### Computed formation energy and band gap of crystals of space group R3 that contain oxygen

For 8 crystals of space group R3 that contain oxygen we compute the formation energy and band gap with r2SCAN in GPAW. The table gives the values. The column for the mean atomic mass follows from each formula and needs no calculation.

| crystal | formation energy (eV/atom) | mean atomic mass (u) | band gap (eV) |
|---|---|---|---|
| CsKPbH6O6 | -1.245 | 32 | 2.835 |
| CsKGeH6O6 | -1.402 | 23 | 4.629 |
| CsKSnH6O6 | -1.420 | 26 | 4.329 |
| InCuSn2O6 | -1.549 | 51 | 0.000 |
| InCuGe2O6 | -1.556 | 42 | 0.000 |
| Ta3MoO6 | -2.160 | 73 | 0.000 |
| Nb3MoO6 | -2.252 | 47 | 0.000 |
| Hf2InCuO6 | -2.653 | 63 | 1.391 |

The table shows a tendency for the band gap to decrease as the mean atomic mass increases. A case that does not fit is the comparison of Hf2InCuO6 (mean atomic mass 63 u, band gap 1.391 eV) with InCuGe2O6 (mean atomic mass 42 u, band gap 0.000 eV), where the higher mean atomic mass is accompanied by a larger band gap. The 3 crystals that contain potassium have a mean band gap of 3.931 eV, and the others have one of 0.278 eV.

The protocol does not test whether every crystal here can be made. Some are known only from calculations.